Computed maximum zone-centre phonon frequency without LO shift and Fermi velocity for crystals that contain palladium

We calculated the maximum zone-centre phonon frequency without LO shift and Fermi velocity of 10 crystals that contain palladium with rev-vdW-DF2, using VASP, and collected the results in the table.

| crystal | max. phonon at Γ, no LO shift (cm⁻¹) | mean Fermi velocity (×10⁵ m/s) |
|---|---|---|
| PdPtS2 (R3m) | 303.95 | 5.709 |
| Al2Pd (antifluorite) | 275.91 | 10.458 |
| Mg2Pd (antifluorite) | 256.74 | 10.104 |
| NiPd3 (Cu3Au type) | 233.83 | 2.565 |
| CuPd2Sn (P4/mmm) | 199.41 | 6.689 |
| FePd (CsCl type) | 172.98 | 2.739 |
| Hf2Pd (antifluorite) | 150.20 | 3.058 |
| Cd2Pd (I4/mmm) | 142.27 | 9.650 |
| PdSn2 (I4/mmm) | 121.70 | 8.293 |
| PdPb2 (I4/mmm) | 105.36 | 7.491 |

The highest Fermi velocity in the table belongs to Al2Pd (10.458 ×10⁵ m/s), the lowest to NiPd3 (2.565 ×10⁵ m/s). Sorting by maximum zone-centre phonon frequency without LO shift does not sort the crystals by Fermi velocity in any clear way, so the two seem unrelated in this table.